For each of 6 zinc vacancies, the table lists the outward shift of the neighbours, density of states near the Fermi level and maximum shift of a host atom. These are computed values, obtained with PBEsol as implemented in VASP 6.6.1.

| crystal | crystal structure | defect | mean outward shift of neighbours (Å) | DOS within 0.4 eV of the Fermi level (states/eV per atom) | max. shift of a host atom (Å) |
|---|---|---|---|---|---|
| MgZn | P6_3/mmc | Zn vacancy, cell of 35 atoms | -0.14 | 0.31 | 0.3 |
| LuZnCuAs2 | P3m1 | Zn vacancy, cell of 29 atoms | -0.12 | 0.20 | 0.1 |
| CaZn2Sb2 | P-3m1 | Zn vacancy, cell of 29 atoms | -0.12 | 0.20 | 0.2 |
| Zn3Pd | P-6m2 | Zn vacancy (next to 3 Pd and 9 Zn), cell of 35 atoms | -0.05 | 0.37 | 0.1 |
| Mn2ZnTe3 | P-3m1 | Zn vacancy, cell of 23 atoms | 0.04 | 0.59 | 0.0 |
| ZnCuO2 | P3m1 | Zn vacancy, cell of 35 atoms | 0.21 | 0.79 | 0.4 |

The largest outward shift of the neighbours in the table belongs to the Zn vacancy in ZnCuO2, at 0.21 Å. The smallest belongs to the Zn vacancy in MgZn, at -0.14 Å. As a rule, the density of states near the Fermi level is higher where the outward shift of the neighbours is larger, though the rule is not strict. One exception is the Zn vacancy in LuZnCuAs2. Its outward shift of the neighbours is larger than that of the Zn vacancy in MgZn (-0.12 Å against -0.14 Å), and still its density of states near the Fermi level, at 0.20 states/eV per atom, is lower than that of the Zn vacancy in MgZn, at 0.31 states/eV per atom.